## Calculated volume per atom, density and band gap of crystals that contain lanthanum

For 9 crystals that contain lanthanum, the volume per atom, density and band gap were calculated in Quantum ESPRESSO 7.5 at the revPBE level and are listed in the table. The column for mean atomic mass is taken from the formula of each crystal rather than calculated.

```
crystal     structure  volume per atom (Å³)  density (g/cm³)  band gap (eV)  mean atomic mass (u)
LaYAl2O6          R32                10.996             5.70           4.63                 37.78
LaAlO3           R-3c                11.363             6.25           4.13                 42.78
LaYGa2O6       P4/mmm                11.853             6.49           3.05                 46.33
LaGaO3           R-3c                12.413             6.87           3.28                 51.33
LaLuO3           P3m1                14.954             8.04           4.27                 72.38
LaYO3            P3m1                15.497             5.91           4.09                 55.16
La2AlPtSi2       Imm2                23.049             6.68           0.00                 92.68
La2AlPtPb2       Imm2                28.587             8.85           0.00                152.38
LaBi        rock salt                37.589             7.68           0.00                173.94
```

The volume per atom mostly runs against the band gap. A crystal whose band gap is larger usually has a smaller volume per atom. LaLuO3 goes against this tendency. Its band gap is larger than that of LaYGa2O6 (4.27 eV against 3.05 eV), yet its volume per atom is larger (14.954 Å³ against 11.853 Å³). Crystals that contain oxygen (6 of them) average 3.91 eV in band gap, compared with 0.00 eV for the remaining entries. Measured band gaps are usually larger than those from revPBE.